The following table gives 10 crystals that contain gallium together with their mean nearest-neighbour distance and density, as obtained from MACE-MPA-0 calculations run in MACE 0.3.16. A note on the mass column. No calculation is needed for it. It comes from the chemical formula alone.

<table>
<tr><th>crystal</th><th>structure</th><th>mean atomic mass (u)</th><th>mean nearest-neighbour distance (Å)</th><th>density (g/cm³)</th></tr>
<tr><td>AlGaInSb3</td><td>Imm2</td><td>96.1</td><td>2.72</td><td>5.023</td></tr>
<tr><td>SmGa3Cu</td><td>I-4m2</td><td>84.6</td><td>2.63</td><td>7.647</td></tr>
<tr><td>Al2Ga2In4SbAs7</td><td>Amm2</td><td>81.2</td><td>2.56</td><td>4.950</td></tr>
<tr><td>AlGa4InP6</td><td>R3</td><td>50.5</td><td>2.40</td><td>3.837</td></tr>
<tr><td>ScGaN2</td><td>P-3m1</td><td>35.7</td><td>2.17</td><td>5.605</td></tr>
<tr><td>GaSbPN</td><td>Pm</td><td>59.1</td><td>2.17</td><td>5.194</td></tr>
<tr><td>GaB2As3</td><td>Cmc2_1</td><td>52.7</td><td>2.15</td><td>5.281</td></tr>
<tr><td>Ga6AsP2N3</td><td>P3m1</td><td>49.8</td><td>2.11</td><td>5.010</td></tr>
<tr><td>Sc2Al2GaInN6</td><td>C2</td><td>34.4</td><td>2.10</td><td>5.432</td></tr>
<tr><td>YGa3N4</td><td>Cm</td><td>44.3</td><td>1.99</td><td>5.549</td></tr>
</table>

Which crystal has the largest mean nearest-neighbour distance? It is AlGaInSb3, at 2.72 Å. The smallest belongs to YGa3N4, at 1.99 Å. A rough rule holds in this set. A higher mean atomic mass tends to come with a larger mean nearest-neighbour distance. Treat it as a tendency only. The trend does not hold for every pair. Compare Ga6AsP2N3 with ScGaN2. The mean atomic mass of Ga6AsP2N3 is 49.8 u, that of ScGaN2 is 35.7 u. But the mean nearest-neighbour distance of Ga6AsP2N3 is smaller, at 2.11 Å against 2.17 Å.